## Calculated surface energy, mean nearest-neighbour distance, minimum direct gap and electron affinity of films with (10-10) faces

The table below lists the surface energy, mean nearest-neighbour distance, minimum direct gap and electron affinity of 8 films with (10-10) faces. All values were calculated with HSE06 in the unnamed plane-wave code.

| crystal | crystal structure | film | surface energy (J/m²) | mean nearest-neighbour distance (Å) | minimum direct gap (eV) | electron affinity (eV) |
|---|---|---|---|---|---|---|
| ZrGe2O6(10-10) | P-31m | 12.7 Å | 1.568 | 1.86 | 4.7 | 3.6 |
| AlCuO2(10-10) | P6_3/mmc | 4.9 Å | 0.880 | 1.83 | 4.0 | 2.6 |
| K2Ge2Pb2O7(10-10) | P-3 | 10.0 Å | 0.603 | 1.95 | 3.7 | 1.8 |
| AlAgO2(10-10) | P6_3/mmc | 7.5 Å | 0.829 | 1.93 | 3.6 | 3.4 |
| SrNiO3(10-10) | P6_3mc | 9.3 Å | 0.623 | 1.98 | 3.4 | 2.2 |
| CsIBr2(10-10) | R-3m | 14.8 Å | 0.071 | 2.96 | 3.0 | 3.6 |
| In2S3(10-10) | R-3c | 3.8 Å | 0.133 | 2.47 | 3.0 | 4.1 |
| Mg3N2(10-10) | P6_3/mmc | 9.0 Å | 1.375 | 2.04 | 1.2 | 2.6 |

The table suggests an inverse connection between mean nearest-neighbour distance and minimum direct gap. Crystals with a larger mean nearest-neighbour distance usually show a smaller minimum direct gap. The trend does not hold for CsIBr2(10-10) and Mg3N2(10-10). Although the mean nearest-neighbour distance of CsIBr2(10-10) is larger (2.96 Å compared with 2.04 Å), its minimum direct gap of 3.0 eV is larger than the 1.2 eV of Mg3N2(10-10). It is useful to divide the table into two groups. For the 5 crystals that contain oxygen, the mean minimum direct gap is 3.9 eV. For the other crystals it is 2.4 eV.